**Computed electron affinity, band gap and ionisation energy of sheets that contain tellurium**

Calculated values of electron affinity, band gap and ionisation energy follow for 8 sheets that contain tellurium. Method: vdW-DF-cx. Program: SIESTA. All geometries come from a prior relaxation with PBE+D3(BJ).

```
crystal                       form  electron affinity (eV)  band gap (eV)  ionisation energy (eV)
MoTeS                     2 layers                     5.0            0.8                    5.84
BiSbTeSe2                 2 layers                     4.8            0.6                    5.41
Bi2Te2Se   turned 180°, Te over Te                     4.5            0.8                    5.27
Sc2Te3                    3 layers                     4.9            0.3                    5.18
Bi2Te3                    2 layers                     4.4            0.6                    4.98
Ga2TeSe                   2 layers                     3.9            1.1                    4.97
Sb2Te3                    3 layers                     4.3            0.3                    4.61
MnBi2Te4   turned 180°, Te over Te                     3.9            0.7                    4.57
```

The trend is positive. Crystals whose ionisation energy is higher usually show a larger electron affinity. Compare BiSbTeSe2 and Sc2Te3. Ionisation energy: 5.41 eV and 5.18 eV. Electron affinity: 4.8 eV and 4.9 eV. So BiSbTeSe2 has the higher ionisation energy but the smaller electron affinity. The ionisation energy of MoTeS is the highest in the set (5.84 eV). The ionisation energy of MnBi2Te4 is the lowest (4.57 eV).